The following table contains the maximum atomic spin moment and density of states near the Fermi level of 6 single layers that contain sulfur. These values were obtained by calculation with r2SCAN+rVV10, run in VASP. Prior to these calculations, PBE had been used to relax the crystal structures.

```
crystal   max. spin moment of an atom (μB)  DOS within 0.2 eV of the Fermi level (states/eV per atom)
ZrVS4                                1.225                                                      0.311
VSnSe2S2                             1.296                                                      0.416
ReW2SeS5                             0.781                                                      0.229
TiVS4                                1.175                                                      0.314
VSnS4                                1.115                                                      0.310
VPtSe2S2                             1.347                                                      0.339
```

No crystal in the table exceeded VSnSe2S2 in density of states near the Fermi level (0.416 states/eV per atom), and none fell below ReW2SeS5 (0.229 states/eV per atom). The table showed a tendency for the maximum atomic spin moment to be larger in crystals where the density of states near the Fermi level was higher. Compared with VPtSe2S2, VSnSe2S2 had a higher density of states near the Fermi level, 0.416 states/eV per atom against 0.339 states/eV per atom, and yet a smaller maximum atomic spin moment, 1.296 μB against 1.347 μB, contrary to the tendency.